The following values of outward shift of the neighbours, maximum shift of a host atom and gap between filled and empty levels were computed for 13 oxygen vacancies. All calculations were performed with PBEsol in VASP 6.6.1.

| crystal | crystal structure | defect | mean outward shift of neighbours (Å) | max. shift of a host atom (Å) | gap between filled and empty levels (eV) |
|---|---|---|---|---|---|
| BeO | P4_2/mnm | O vacancy, cell of 31 atoms | -0.1 | 0.066 | 4.489 |
| Al2SiO5 | Pnma | O vacancy (next to 3 Al), cell of 31 atoms | -0.1 | 0.282 | 3.237 |
| Li3Al2GaO6 | C2/m | O vacancy (next to 1 Al, 2 Ga and 3 Li), cell of 35 atoms | 0.0 | 0.178 | 3.216 |
| Ga4GeO8 | C2/m | O vacancy (next to 1 Ga and 2 Ge), cell of 25 atoms | -0.1 | 0.321 | 2.413 |
| Mg3CdO4 | Pm | O vacancy (site 3 of 4), cell of 31 atoms | 0.0 | 0.489 | 1.849 |
| Mg4ZnCdO6 | Cm | O vacancy (next to 1 Cd and 3 Mg), cell of 35 atoms | 0.0 | 0.465 | 1.810 |
| MgSe2O5 | Pbcn | O vacancy (site 2 of 3), cell of 31 atoms | -0.1 | 0.168 | 1.645 |
| AlInCu2O4 | R-3m | O vacancy (next to 1 Cu), cell of 31 atoms | -0.2 | 0.236 | 1.420 |
| TaSbO5 | Amm2 | O vacancy (next to 2 Sb), cell of 27 atoms | 0.1 | 0.616 | 1.300 |
| NaRhO2 | R-3m | O vacancy, −3% biaxial strain in the (0001) plane, cell of 27 atoms | -0.1 | 0.095 | 1.164 |
| Ta2O5 | Cmmm | O vacancy (site 3 of 3), cell of 27 atoms | -0.2 | 0.204 | 0.868 |
| MgZn4Cd3O8 | P3m1 | O vacancy (next to 3 Cd and 1 Zn), cell of 31 atoms | -0.3 | 0.308 | 0.671 |
| K2TaNbO6 | P4/mmm | O vacancy (next to 2 Nb), cell of 29 atoms | 0.2 | 0.176 | 0.000 |

If the crystals are sorted by outward shift of the neighbours, the values of maximum shift of a host atom show no recognisable trend. The table may be divided into the 3 crystals that contain cadmium and the others. The mean maximum shift of a host atom is 0.421 Å in the first group and 0.234 Å in the second. At one end of the range lies the O vacancy in TaSbO5, whose maximum shift of a host atom of 0.616 Å is the largest in the table. At the other end lies the O vacancy in BeO, with 0.066 Å.